# Crystals with the wurtzite structure: effective electron mass and band gap

We report the effective electron mass and band gap of 6 crystals with the wurtzite structure, calculated at the TASK level with GPAW. Crystal structures were relaxed beforehand with PBEsol.

| crystal | electron mass (mₑ) | band gap (eV) |
|---|---|---|
| BeO | 0.571 | 9.89 |
| BN | 0.387 | 6.27 |
| AlN | 0.318 | 5.78 |
| CdS | 0.216 | 2.72 |
| GaN | 0.204 | 3.14 |
| InN | 0.053 | 0.50 |

Crystals with a larger effective electron mass tend to have a larger band gap as well. Compared with GaN, CdS has a larger effective electron mass (0.216 mₑ versus 0.204 mₑ) and yet a smaller band gap (2.72 eV versus 3.14 eV). With 9.89 eV, the band gap of BeO is the largest in the set. At the other end, InN has 0.50 eV.